# Table of ionisation energy, mean nearest-neighbour distance and band gap for films with (11-20) faces that contain phosphorus

This table holds calculated ionisation energy, mean nearest-neighbour distance and band gap for 10 films with (11-20) faces that contain phosphorus, obtained with r2SCAN in VASP.

<table>
<tr><th>crystal</th><th>crystal structure</th><th>film</th><th>ionisation energy (eV)</th><th>mean nearest-neighbour distance (Å)</th><th>band gap (eV)</th></tr>
<tr><td>Ga2PN(11-20)</td><td>R3m</td><td>3.5 Å</td><td>5.930</td><td>1.9608</td><td>2.7</td></tr>
<tr><td>Al2PN(11-20)</td><td>R3m</td><td>6.9 Å</td><td>5.453</td><td>1.9629</td><td>1.8</td></tr>
<tr><td>Ga2AsP(11-20)</td><td>R3m</td><td>7.8 Å</td><td>5.404</td><td>2.3584</td><td>1.4</td></tr>
<tr><td>Al2InP3(11-20)</td><td>P3m1</td><td>6.0 Å</td><td>5.694</td><td>2.3643</td><td>0.9</td></tr>
<tr><td>CaCuP(11-20)</td><td>P6_3/mmc</td><td>4.0 Å</td><td>3.833</td><td>2.4034</td><td>1.2</td></tr>
<tr><td>AlInSbP(11-20)</td><td>R3m</td><td>6.4 Å</td><td>5.310</td><td>2.4660</td><td>0.7</td></tr>
<tr><td>Cd2PCl(11-20)</td><td>P3m1</td><td>4.3 Å</td><td>5.823</td><td>2.4690</td><td>2.2</td></tr>
<tr><td>CaZn2P2(11-20)</td><td>P-3m1</td><td>8.0 Å</td><td>4.353</td><td>2.4733</td><td>1.6</td></tr>
<tr><td>In3AsP2(11-20)</td><td>P3m1</td><td>4.2 Å</td><td>5.517</td><td>2.5084</td><td>2.0</td></tr>
<tr><td>Ba2TlPCl2(11-20)</td><td>P-6m2</td><td>8.9 Å</td><td>2.845</td><td>3.0233</td><td>0.7</td></tr>
</table>

As a tendency, crystals with a larger band gap also showed a higher ionisation energy. CaZn2P2(11-20) and Al2InP3(11-20) went against this. CaZn2P2(11-20) had the larger band gap, 1.6 eV against 0.9 eV, but its ionisation energy, 4.353 eV, was lower than the 5.694 eV of Al2InP3(11-20). A further exception appeared when CaCuP(11-20) was compared with AlInSbP(11-20). Despite the larger band gap of CaCuP(11-20) (1.2 eV, against 0.7 eV for AlInSbP(11-20)), the ionisation energy of CaCuP(11-20) came out lower: 3.833 eV for CaCuP(11-20) and 5.310 eV for AlInSbP(11-20).